Calculated density, minimum direct gap and effective hole mass for crystals that contain arsenic

Here we have 14 crystals that contain arsenic, and for each of them the density, minimum direct gap and effective hole mass as calculated with r2SCAN+D4. The calculations were run in VASP.

| crystal | structure | density (g/cm³) | minimum direct gap (eV) | hole mass (mₑ) |
|---|---|---|---|---|
| Al2Ga3As5 | R3m | 4.694 | 1.401 | 0.19 |
| GaAs | wurtzite | 5.340 | 1.034 | 0.15 |
| Al4GaInAs6 | C222 | 4.379 | 1.767 | 0.24 |
| AlGa3As3P | Amm2 | 4.664 | 1.453 | 0.19 |
| AlAs | wurtzite | 3.736 | 2.326 | 0.33 |
| Al4As3P | Amm2 | 3.426 | 1.746 | 0.29 |
| Al5GaAs5P | Cm | 3.803 | 2.064 | 0.26 |
| Al2GaAs2P | Imm2 | 3.872 | 2.071 | 0.26 |
| LiAsO3 | R-3 | 4.624 | 4.855 | 2.84 |
| MgSiAs2 | Pna2_1 | 3.615 | 1.972 | 0.34 |
| Al4SbAs3 | Amm2 | 3.894 | 1.132 | 0.25 |
| CdAs2 | I4_122 | 5.806 | 1.173 | 0.21 |
| Al2AsP | R3m | 3.096 | 2.607 | 0.31 |
| AlGa3SbAs3 | Amm2 | 5.041 | 0.699 | 0.13 |

Of all the crystals listed, CdAs2 has the highest density (5.806 g/cm³) and Al2AsP the lowest (3.096 g/cm³). The effective hole mass and the density tend to run against each other. Where the effective hole mass is larger, the density is mostly lower. LiAsO3 does not fit this tendency: its effective hole mass is larger than that of Al4As3P (2.84 mₑ against 0.29 mₑ), yet its density is higher (4.624 g/cm³ against 3.426 g/cm³).